Results for crystals with the hcp structure: density and lattice parameter a

The values in this table come from CHGNet 0.3.0 calculations in the chgnet package and cover the density and lattice parameter a of 8 crystals with the hcp structure.

| crystal | density (g/cm³) | a (Å) |
|---|---|---|
| Os | 22.0 | 2.7723 |
| Re | 20.5 | 2.7894 |
| Tl | 10.8 | 3.5554 |
| Cd | 8.2 | 3.0763 |
| La | 6.1 | 3.7646 |
| Y | 4.5 | 3.5991 |
| Sc | 3.0 | 3.2762 |
| Cs | 1.9 | 5.5224 |

Os marks the lower end of the lattice parameter a values with 2.7723 Å, and Cs the upper end with 5.5224 Å. The table shows a tendency for the lattice parameter a to decrease as the density increases. Counter to this tendency, the lattice parameter a of La (3.7646 Å) is larger than that of Sc (3.2762 Å), even though the density of La is higher (6.1 g/cm³ vs 3.0 g/cm³).